We computed formation energy and elastic constant C13 with SevenNet-0+D3(BJ) in SevenNet 0.13.0 for 11 crystals of space group P-6m2, and the table gives the results.

| crystal | formation energy (eV/atom) | C13 (GPa) |
|---|---|---|
| AlGaBi2O6 | −1.8033 | 150 |
| GaInBi2O6 | −1.5120 | 123 |
| ScNbAs2 | −0.9681 | 107 |
| Al2GaInO6 | −2.1141 | 93 |
| Y4P2O3 | −2.4589 | 76 |
| AlGaIn2S6 | −0.7456 | 58 |
| CsCdCO3F | −1.7521 | 45 |
| GaInS2 | −0.6405 | 15 |
| GaInSe2 | −0.5249 | 14 |
| GaInTe2 | −0.2861 | 12 |
| Ga2SeS | −0.6444 | 6 |

- The elastic constant C13 runs from 6 GPa for Ga2SeS up to 150 GPa for AlGaBi2O6.
- The formation energy and the elastic constant C13 tend to move in opposite directions: where the formation energy is higher, the elastic constant C13 is mostly lower.
- The tendency does not hold for GaInBi2O6 compared with Y4P2O3. Although the formation energy of GaInBi2O6 is higher, at −1.5120 eV/atom against −2.4589 eV/atom, its elastic constant C13 of 123 GPa is higher than the 76 GPa of Y4P2O3.
- CsCdCO3F and ScNbAs2 form one more exception. Although ScNbAs2 has the higher formation energy (−0.9681 eV/atom, compared with −1.7521 eV/atom for CsCdCO3F), the elastic constant C13 of ScNbAs2 is higher, at 107 GPa against 45 GPa.
- Here the elastic constant C13 decreases step by step as one element moves down its group: GaInS2 15 GPa, GaInSe2 14 GPa, GaInTe2 12 GPa.